This table covers 11 crystals of space group I-4. Their minimum direct gap and effective electron mass were calculated in Quantum ESPRESSO 7.5 at the PBEsol level. Unlike the other columns, the mean atomic mass follows directly from the formula.

```
crystal,minimum direct gap (eV),mean atomic mass (u),electron mass (mₑ)
MgAg2SiTe4,0.81,97.32,0.10
MgZn4O5,1.14,36.58,0.19
Cd2SiSnP4,1.15,61.94,0.11
ZnGa2Se4,1.44,74.39,0.13
HfZnCu2S4,1.61,62.40,0.56
Hf5SiN8,1.85,73.76,2.15
Al2GaInN4,2.06,36.82,0.21
ZrTi2SnO8,2.46,36.14,1.17
Sc2AlGaN4,2.83,30.33,1.65
CaAl2Se4,2.90,58.56,0.24
BNO4,6.58,14.80,2.03
```

Of all entries, BNO4 has the largest minimum direct gap, at 6.58 eV, and MgAg2SiTe4 the smallest, at 0.81 eV. As the minimum direct gap rises, the effective electron mass mostly rises too, though not in every case.

Despite a minimum direct gap of 2.90 eV, larger than the 1.85 eV of Hf5SiN8, CaAl2Se4 has an effective electron mass of 0.24 mₑ, which is smaller than the 2.15 mₑ of Hf5SiN8. A further case is Al2GaInN4 against HfZnCu2S4. With 2.06 eV, Al2GaInN4 has the larger minimum direct gap (against 1.61 eV), but its effective electron mass is smaller, at 0.21 mₑ compared with 0.56 mₑ. Taken as a group, the 4 crystals that contain nitrogen have a mean minimum direct gap of 3.33 eV, while the others have one of 1.64 eV.